## Poisson's ratio and Young's modulus for a set of crystals that contain indium

The table below lists the Poisson's ratio and Young's modulus of 9 crystals that contain indium, all calculated with CHGNet 0.3.0 in the chgnet package.

<table>
<tr><th>crystal</th><th>structure</th><th>Poisson's ratio</th><th>Young's modulus (GPa)</th></tr>
<tr><td>Y3InN4</td><td>Cmmm</td><td>0.35</td><td>133.0</td></tr>
<tr><td>NbIn2SbO8</td><td>P2</td><td>0.35</td><td>118.2</td></tr>
<tr><td>In2MoO6</td><td>P4_2/mnm</td><td>0.36</td><td>113.3</td></tr>
<tr><td>VIn2PO8</td><td>Amm2</td><td>0.32</td><td>71.4</td></tr>
<tr><td>AlIn3P4</td><td>P-43m</td><td>0.41</td><td>21.7</td></tr>
<tr><td>GdIn3</td><td>Cu3Au type</td><td>0.44</td><td>19.7</td></tr>
<tr><td>InAs</td><td>wurtzite</td><td>0.42</td><td>14.7</td></tr>
<tr><td>InAlSb2</td><td>P3m1</td><td>0.46</td><td>7.3</td></tr>
<tr><td>InCuTe2</td><td>I-42d</td><td>0.48</td><td>4.9</td></tr>
</table>

There is a general tendency in the table for the Poisson's ratio to decrease as the Young's modulus increases. Not every pair follows the trend. Compare Y3InN4 and VIn2PO8: the Young's modulus is 133.0 GPa for Y3InN4 and 71.4 GPa for VIn2PO8, while the Poisson's ratio is 0.35 and 0.32, so here the Poisson's ratio is higher for the crystal whose Young's modulus is higher. The 3 crystals that contain oxygen have a mean Poisson's ratio of 0.34, while the others average 0.43. As for the Poisson's ratio, the two ends of the range are marked by InCuTe2 with 0.48 and by VIn2PO8 with 0.32.